# Computed mean nearest-neighbour distance and surface energy across films with (001) faces

For this exercise we computed the mean nearest-neighbour distance and surface energy of 19 films with (001) faces with MACE-MPA-0, using MACE 0.3.16, and collected the results in the following table.

| crystal | crystal structure | film | mean nearest-neighbour distance (Å) | surface energy (J/m²) |
|---|---|---|---|---|
| CO2(001) | P4_12_12 | 16.9 Å | 1.35 | -0.4 |
| KI(001) | rock salt | 14.4 Å | 3.57 | 0.1 |
| LaSe(001) | rock salt | 12.2 Å | 2.98 | 0.5 |
| Y(001) | fcc | 7.5 Å | 3.47 | 0.8 |
| TiO2(001) | Pbcn | 7.3 Å | 1.87 | 0.9 |
| Al4Ga(001) | C2/m | 12.1 Å | 2.77 | 1.0 |
| MgTi2O5(001) | Cmcm | 15.0 Å | 1.87 | 1.1 |
| Al2Ga2SiO8(001) | C2/m | 22.3 Å | 1.82 | 1.4 |
| NbPS(001) | Immm | 6.0 Å | 2.48 | 1.5 |
| MoGe(001) | P2_13 | 10.0 Å | 2.53 | 1.7 |
| AlCo(001) | P2_13 | 11.4 Å | 2.38 | 2.0 |
| CoReSi2(001) | P2_1 | 14.0 Å | 2.36 | 2.5 |
| AlMoB(001) | Cmcm | 6.2 Å | 2.12 | 2.6 |
| Co(001) | fcc | 3.5 Å | 2.40 | 2.6 |
| Ti3CN2(001) | Immm | 18.0 Å | 2.10 | 2.7 |
| Ir(001) | fcc | 9.6 Å | 2.66 | 2.9 |
| WMo(001) | Imma | 17.8 Å | 2.72 | 3.1 |
| Mo(001) | bcc | 11.1 Å | 2.68 | 3.2 |
| Cr(001) | bcc | 12.7 Å | 2.46 | 3.5 |

If you compare the surface energy with the mean nearest-neighbour distance, you will not find a consistent pattern in this table. Of all the crystals here, KI(001) has the largest mean nearest-neighbour distance (3.57 Å), while CO2(001) has the smallest (1.35 Å).